**Survey of crystals that contain silicon: c-axis Drude plasma energy, product of resistivity and mean free path and elastic constant C12**

For 13 crystals that contain silicon, the c-axis Drude plasma energy, product of resistivity and mean free path and elastic constant C12 were calculated with PBEsol, using the unnamed plane-wave code. The table collects the results.

```
crystal     structure  c-axis Drude plasma energy (eV)  resistivity × mean free path (×10⁻¹⁶ Ω m²)  C12 (GPa)
WSi2           I4/mmm                            3.060                                       47.68        125
YNi2Si2        I4/mmm                            5.910                                        9.76         71
Nb2SiC          P-6m2                            2.557                                       18.23        221
TaSiN2           P3m1                            1.503                                       11.72        154
ScTiSi         P4/nmm                            1.602                                       16.96        107
VWSi2Ge2       P4/mmm                            1.958                                       21.33        141
MoSiAs         P4/nmm                            4.152                                       12.33        154
RuSiGe         P4/nmm                            4.022                                       24.10        127
Ni2Ru2SiGe       P4mm                            3.005                                       10.62        253
Ni2Pd2SiGe       P4mm                            3.328                                       26.45        177
HfMoSi           P3m1                            3.561                                       13.60        101
TiVSi2         P4/mmm                            3.762                                       12.24        186
Mo2Si3Ge         P4mm                            2.648                                       54.24        122
```

Of all entries, Ni2Ru2SiGe shows the highest elastic constant C12 and YNi2Si2 the lowest elastic constant C12. The elastic constant C12 does not follow the c-axis Drude plasma energy in any clear way within this set. WSi2 and Ni2Ru2SiGe have nearly the same c-axis Drude plasma energy, 3.060 eV and 3.005 eV, but clearly different elastic constants C12: 125 GPa and 253 GPa.